# Computed change in volume per atom and distance to the site's neighbours for point defects in crystals that contain oxygen

We calculate the change in volume per atom and distance to the site's neighbours of 8 point defects in crystals that contain oxygen with optB88-vdW, using SIESTA 5.4.2, and collect the results in the table below.

| crystal | crystal structure | defect | change in volume (%) | mean distance to neighbours (Å) |
|---|---|---|---|---|
| Ba2LiInO4 | P4/mmm | 25% La | 0.11 | 2.7891 |
| LaRhO3 | Pnma | 25% Sr | -0.70 | 2.6214 |
| Ba2TiNbO6 | P4/mmm | 8.33% Cl | 5.93 | 2.4479 |
| SrCu2O2 | I4_1/amd | 25% Cd | 14.47 | 2.2901 |
| Mg7ZnO8 | P2/m | 7.14% Li | -0.57 | 2.1680 |
| LiCoO2 | P4/mmm | 12.5% F | 2.19 | 2.0638 |
| SnPbO2 | Imma | 12.5% Al | -3.08 | 1.8622 |
| SiO2 | C2/c | Ge-doped, cell of 24 atoms | 1.88 | 1.7626 |

Across the table, the distance to the site's neighbours does not follow the change in volume per atom in any clear way. Of all crystals listed, Ba2LiInO4 with 25% La shows the largest distance to the site's neighbours, at 2.7891 Å, while Ge-doped SiO2 shows the smallest, at 1.7626 Å.